## Band gaps across crystals of space group Imm2

Let's look at 8 crystals of space group Imm2. We use Quantum ESPRESSO with PBE to calculate their band gaps, and the table sums them up. Before these calculations, we relax the crystal structures with a different method, PBEsol. We don't compute the mean atomic mass. It follows directly from the chemical formula.

```
crystal      band gap (eV)  mean atomic mass (u)
Sc2AlGaInN5            1.5                    37
NiPtRuSi6              0.0                    58
ZnSiO3                 2.6                    28
Hf2Mo3SiCN3            0.0                    73
Hg3Pb2Te4Se            0.5                   161
MgSiO3                 4.7                    20
ZrHfV2Re2              0.0                   124
Zn2CoO3                0.0                    40
```

- Group the 3 crystals that contain oxygen together, and their mean band gap comes to 2.4 eV. The rest come to 0.4 eV.
- When the band gap goes up, the mean atomic mass mostly goes down.
- Hg3Pb2Te4Se breaks this: its band gap is 0.5 eV against 0.0 eV for NiPtRuSi6, so it has the larger band gap, yet its mean atomic mass of 161 u is higher than the 58 u of NiPtRuSi6.

With PBE, we usually get band gaps smaller than the measured values.